### Results for crystals that contain arsenic: band gaps

The table below lists the band gaps of 11 crystals that contain arsenic, which I calculated with r2SCANh in the unnamed code. The structures were not relaxed in these runs, as that had already been done with PBEsol. The mean atomic mass was not a result of the calculations but followed from the formula.

| crystal | structure | band gap (eV) | mean atomic mass (u) |
|---|---|---|---|
| LuAsO4 | I4_1/amd | 5.549 | 52.31 |
| Lu2VAsO8 | I-4m2 | 4.736 | 50.32 |
| Al3As2P | P3m1 | 2.192 | 43.63 |
| Ga3As2P | P3m1 | 1.858 | 65.00 |
| Sc2AlGa3As6 | P31m | 1.762 | 64.63 |
| ScGaAs2 | P3m1 | 1.758 | 66.13 |
| ScAl2Ga3As6 | P31m | 1.758 | 63.14 |
| GaAlAs2 | P3m1 | 1.730 | 61.64 |
| ZnSnAsP | I2_12_12_1 | 1.258 | 72.50 |
| In3As2P | P3m1 | 0.837 | 87.55 |
| AlGa3In2As6 | P3m1 | 0.815 | 76.28 |

- Crystals with a higher mean atomic mass mostly had a smaller band gap.
- One exception was Ga3As2P: its mean atomic mass was higher than that of GaAlAs2 (65.00 u against 61.64 u), yet its band gap was larger (1.858 eV against 1.730 eV).
- LuAsO4 had the largest band gap in the table (5.549 eV), and AlGa3In2As6 had the smallest band gap (0.815 eV).

Whether all of these crystals can be made was not something the calculations could show, and a few exist only on paper.